Table of maximum shift of a host atom, density of states near the Fermi level and outward shift of the neighbours for point defects in crystals that contain niobium

Using the unnamed code and PBEsol, we calculated the maximum shift of a host atom, density of states near the Fermi level and outward shift of the neighbours for 11 point defects in crystals that contain niobium, and the table shows the results.

| crystal | crystal structure | defect | max. shift of a host atom (Å) | DOS within 0.4 eV of the Fermi level (states/eV per atom) | mean outward shift of neighbours (Å) |
|---|---|---|---|---|---|
| Ti2NbAlCo8 | Pmm2 | Nb-on-Ti antisite (next to 12 Co, 2 Nb and 2 Ti), cell of 24 atoms | 0.022 | 1.4 | 0.01 |
| ZrHf2NbN4 | Cmmm | N vacancy (next to 4 Hf, 1 Nb and 1 Zr), cell of 31 atoms | 0.053 | 0.3 | 0.01 |
| Nb15In | Pm-3m | In-on-Nb antisite (site 3 of 4), cell of 32 atoms | 0.077 | 1.1 | 0.08 |
| NbO | Pm-3m | O vacancy, cell of 23 atoms | 0.091 | 0.4 | -0.09 |
| Ta5NbN6 | Pm | N vacancy (site 6 of 6), cell of 23 atoms | 0.093 | 0.2 | -0.01 |
| NbW2Se3S3 | – | W vacancy (site 2 of 2), sheet, cell of 26 atoms | 0.105 | 0.5 | -0.03 |
| TaNbAl6 | Cmmm | Nb vacancy, −0.75% biaxial strain in the (010) plane, cell of 31 atoms | 0.128 | 0.2 | -0.02 |
| Ta2NbAl12W | Pmmm | Al vacancy (site 6 of 6), cell of 31 atoms | 0.138 | 0.3 | -0.06 |
| Ta7Nb9 | Pm-3m | Ta vacancy (site 2 of 3), cell of 31 atoms | 0.154 | 1.2 | -0.15 |
| TiNbCo4 | F-43m | Ti vacancy, cell of 23 atoms | 0.243 | 1.4 | -0.04 |
| NbVO4 | P2_1 | Nb vacancy, cell of 35 atoms | 0.259 | 0.3 | 0.15 |

There is no clear trend linking density of states near the Fermi level and outward shift of the neighbours among these crystals.